# Calculated lattice parameters a of crystals of space group R32 that contain nitrogen

In this example, 9 crystals of space group R32 that contain nitrogen are compared. Their lattice parameters a were calculated with PBEsol, using the unnamed code. No calculation is needed for the mean atomic mass, since it follows from the formula of each crystal.

```
crystal  mean atomic mass (u)   a (Å)
CrAlWN3                 50.81  4.7992
TaV2N3                  54.14  4.8457
VMo2N3                  47.48  4.8628
VW2N3                   76.77  4.8709
NbCrWN3                 61.79  4.9187
Ta2VN3                  75.81  4.9682
TaMo2N3                 69.15  4.9845
Ta2NbN3                 82.80  5.0713
TaNb2N3                 68.13  5.0771
```

The smallest lattice parameter a in this set, 4.7992 Å, belongs to CrAlWN3, and the largest lattice parameter a, 5.0771 Å, belongs to TaNb2N3. When the crystals are compared in pairs, the one with the higher mean atomic mass usually also has the larger lattice parameter a.

The trend does not hold everywhere. Compared with TaNb2N3, VW2N3 has a higher mean atomic mass (76.77 u against 68.13 u), but its lattice parameter a is smaller (4.8709 Å against 5.0771 Å). For the 3 crystals that contain niobium, the lattice parameter a averages 5.0224 Å. The remaining crystals average 4.8886 Å.